**Crystals that contain titanium: volume per atom and density**

This table covers 20 crystals that contain titanium. Its columns give the volume per atom and density. The numbers come from PBE+D3(BJ) calculations run in GPAW. The column with the mean atomic mass needs no calculation. You can get it from the formula alone.

```
crystal      structure  volume per atom (Å³)  density (g/cm³)  mean atomic mass (u)
Ti2I3Cl3            Pm                 29.38             4.12                    73
ZrTiTe4           C2/m                 26.60             6.76                   108
TiTaTe4          P-3m1                 25.10             8.15                   123
TiSnSe4          P-3m1                 23.11             5.78                    80
TiTeSe            P3m1                 22.85             6.16                    85
TiMoTe2Se2          Pm                 22.31             6.91                    93
ZrTiI2N2          Pmm2                 22.11             5.27                    70
TiSnSe2S2         C2/m                 22.09             4.87                    65
TiRhCl6             C2                 22.02             3.43                    45
TiPtSe4           P2/m                 20.68             7.48                    93
TiPtSe2S2         P3m1                 20.05             6.42                    78
Ti3WSe5S3           Pm                 19.67             5.76                    68
ZrTiSeS5            Pm                 19.54             4.02                    47
Ti2Mo2Se5S3       P3m1                 19.31             5.58                    65
Ti3VSe3S5         P3m1                 18.93             4.33                    49
TiReSe2S2           Pm                 18.86             6.70                    76
TiPtS4            P3m1                 18.80             5.46                    62
TiPtS4            P2/m                 18.16             5.66                    62
TiTaMo2S8         P3m1                 17.90             5.24                    56
TiF4            I4/mmm                 12.66             3.25                    25
```

- The volume per atom is largest for Ti2I3Cl3. Its value is 29.38 Å³. The volume per atom is smallest for TiF4. Its value is 12.66 Å³.
- A pattern appears when we sort by volume per atom. As the volume per atom becomes larger, the mean atomic mass mostly becomes higher. Some crystals may break the pattern.
- Be careful with this trend. For TiRhCl6, the volume per atom is 22.02 Å³ and the mean atomic mass is 45 u. For TiReSe2S2, the volume per atom is 18.86 Å³ and the mean atomic mass is 76 u. Here the larger volume per atom comes with a mean atomic mass that is lower.
- Let us compare averages. The 4 crystals that contain tellurium have a mean volume per atom of 24.21 Å³. The rest have a mean volume per atom of 20.20 Å³.